### The minimum direct gaps of crystals that contain zinc

Using HSE06@PBE calculations run in GPAW, the minimum direct gaps were determined for 7 crystals that contain zinc. The results are shown below. The crystal structures were not relaxed with the method used for the properties but, in a preceding step, with r2SCAN. Unlike the other columns, the mean atomic mass does not come from the calculations. It is fixed by the formula of each crystal.

```
crystal    structure  minimum direct gap (eV)  mean atomic mass (u)
Mg5ZnO6         P2/m                     5.78                    24
Mg3ZnS4       P4/mmm                     2.63                    33
ZnP4        P4_12_12                     1.61                    38
ZnS         P4_2/mnm                     3.45                    49
Zn5SeS4           Cm                     2.97                    53
Zn4TeSe2S       P3m1                     1.20                    72
ZnCdTe2          R3m                     1.45                   108
```

At 5.78 eV, the minimum direct gap of Mg5ZnO6 is largest among these crystals, and at 1.20 eV, that of Zn4TeSe2S is smallest. In these crystals, a higher mean atomic mass generally goes along with a smaller minimum direct gap. Comparing ZnS with Mg3ZnS4 shows a departure from the tendency: ZnS has the higher mean atomic mass (49 u versus 33 u) but the larger minimum direct gap (3.45 eV versus 2.63 eV). Likewise, Zn5SeS4 does not follow the tendency when set beside ZnP4. Its mean atomic mass of 53 u is higher than the 38 u of ZnP4, while its minimum direct gap, at 2.97 eV, is larger than the 1.61 eV of ZnP4.